### Calculated maximum shift of a host atom and defect formation energy across iridium vacancies

Calculations with SevenNet-0 in SevenNet 0.13.0 supplied the maximum shift of a host atom and defect formation energy shown here for 13 iridium vacancies.

| crystal | crystal structure | defect | max. shift of a host atom (Å) | defect formation energy (eV) |
|---|---|---|---|---|
| Sr3Ir2O7 | Ccce | Ir vacancy, cell of 47 atoms | 0.68 | 0.2 |
| CaIrO3 | Cmcm | Ir vacancy, cell of 29 atoms | 0.61 | 1.7 |
| IrO2 | P4_2/mnm | Ir vacancy, cell of 23 atoms | 0.18 | 2.7 |
| IrMo | R-3m | Ir vacancy, cell of 31 atoms | 0.10 | 3.1 |
| Al2Ir | P4/mmm | Ir vacancy, cell of 23 atoms | 0.10 | 2.2 |
| Ga3Co2Ir | P4/mmm | Ir vacancy, cell of 23 atoms | 0.09 | 0.5 |
| ScIr2 | cubic Laves | Ir vacancy, cell of 23 atoms | 0.08 | 1.5 |
| TaCo2Ir | P4/mmm | Ir vacancy, cell of 31 atoms | 0.08 | 2.3 |
| PtIrMo6 | Pm-3 | Ir vacancy, cell of 31 atoms | 0.06 | 2.9 |
| Cu2Ir | CdI2 type | Ir vacancy, −1.5% biaxial strain in the (0001) plane, cell of 26 atoms | 0.05 | 1.4 |
| Ir | fcc | Ir vacancy, cell of 26 atoms | 0.05 | 1.4 |
| PdIr2 | I4/mmm | Ir vacancy, cell of 26 atoms | 0.04 | 1.6 |
| VIr3 | I4/mmm | Ir vacancy (site 1 of 2), cell of 31 atoms | 0.04 | 2.2 |

The Ir vacancy in IrMo has the highest defect formation energy in the table, at 3.1 eV, and the Ir vacancy in Sr3Ir2O7 the lowest, at 0.2 eV. Between defect formation energy and maximum shift of a host atom, the table shows no evident link.